The table below lists the maximum gap near the Fermi level and distance to the site's neighbours of 8 point defects in crystals that contain tin, all calculated with r2SCAN in VASP.

```
crystal    crystal structure                      defect  max. gap near the Fermi level (eV)  mean distance to neighbours (Å)
SiGe2Sn                P-4m2                    12.5% Ga                                 0.3                             2.45
SnSbPS6                   R3  Pb-doped, cell of 36 atoms                                 0.6                             2.88
TiSn3S8                 R-3m  Al-doped, cell of 24 atoms                                 0.8                             2.44
SrAlSnH                 P3m1   P-doped, cell of 36 atoms                                 0.9                             2.46
Sn3Se2S4                   –              16.7% P, sheet                                 1.0                             2.62
SnO2                P4_2/mnm  Zn-doped, cell of 24 atoms                                 1.8                             2.05
Si5SnC6                   R3                      20% Sb                                 2.3                             2.13
SiGeSn2O8               Cmmm  Al-doped, cell of 24 atoms                                 2.8                             1.93
```

In general, the maximum gap near the Fermi level is smaller where the distance to the site's neighbours is larger, with some exceptions. The comparison of Sn3Se2S4 with 16.7% P with SiGe2Sn with 12.5% Ga runs against this pattern. Although Sn3Se2S4 with 16.7% P has a larger distance to the site's neighbours (2.62 Å versus 2.45 Å), its maximum gap near the Fermi level of 1.0 eV is larger than that of SiGe2Sn with 12.5% Ga (0.3 eV).